Each of the 13 crystals that contain nitrogen below is given with its density of states near the Fermi level and electron mean free path at 300 K. These were calculated with r2SCAN in the unnamed code.

```
crystal           DOS within 0.2 eV of the Fermi level (states/eV per atom)  electron mean free path at 300 K (nm)
Ti3MoN4 (P-6m2)                                                        0.60                                      4
Ti4CN2 (I4/mmm)                                                        0.59                                      3
VMo2N3 (R32)                                                           0.51                                      5
W3N (P6_322)                                                           0.48                                      3
VMoN (Imma)                                                            0.46                                      5
Ti2CN (Pnnm)                                                           0.39                                      3
Zr3TiN4 (Pm-3m)                                                        0.39                                      3
Ta3MoN4 (P-6m2)                                                        0.37                                      5
Ti2RuMoN2 (Imm2)                                                       0.35                                      5
ZrN (rock salt)                                                        0.32                                      5
NbW2CN2 (P3m1)                                                         0.32                                      5
V3MoN4 (P-6m2)                                                         0.31                                     17
Nb2Mo2CN3 (P3m1)                                                       0.26                                      7
```

Where the density of states near the Fermi level is higher, the electron mean free path at 300 K is mostly shorter. Compare VMo2N3 and Ti2CN. The density of states near the Fermi level is higher for VMo2N3 (0.51 states/eV per atom) than for Ti2CN (0.39 states/eV per atom). The electron mean free path at 300 K is longer for VMo2N3 (5 nm) than for Ti2CN (3 nm). Ti3MoN4 and W3N break the tendency too. Ti3MoN4 has the higher density of states near the Fermi level, 0.60 states/eV per atom against 0.48 states/eV per atom. Yet its electron mean free path at 300 K is longer: 4 nm against 3 nm.